### Computed work function and surface energy for a set of films with (110) faces

In this example we consider 9 films with (110) faces. For each of them the work function and surface energy were calculated at the PBEsol level using GPAW, and the results are collected in the following table.

| crystal | crystal structure | film | work function (eV) | surface energy (J/m²) |
|---|---|---|---|---|
| NiPtSi(110) | half-Heusler | 5.8 Å | 4.93 | 1.7 |
| TiAu2(110) | I4/mmm | 4.8 Å | 4.74 | 1.3 |
| IrSn2(110) | fluorite | 6.7 Å | 4.54 | 1.1 |
| Al4Pt(110) | I4/m | 13.1 Å | 4.44 | 0.8 |
| TiNiSn(110) | half-Heusler | 6.2 Å | 4.44 | 2.1 |
| Zr2ZnPd(110) | P4/mmm | 4.8 Å | 4.41 | 1.8 |
| NiMo(110) | P4/mmm | 5.5 Å | 4.34 | 3.0 |
| AuSn(110) | P4/mmm | 14.6 Å | 4.34 | 0.5 |
| Mg2ZnPd(110) | P4/mmm | 4.5 Å | 3.81 | 1.0 |

Among these crystals, the surface energy is highest for NiMo(110) and lowest for AuSn(110), with values of 3.0 J/m² and 0.5 J/m² respectively. We find no clear connection between work function and surface energy among these crystals. If we separate the 3 crystals that contain nickel from the rest, we find an average surface energy of 2.3 J/m² for this group and 1.1 J/m² for the remaining crystals.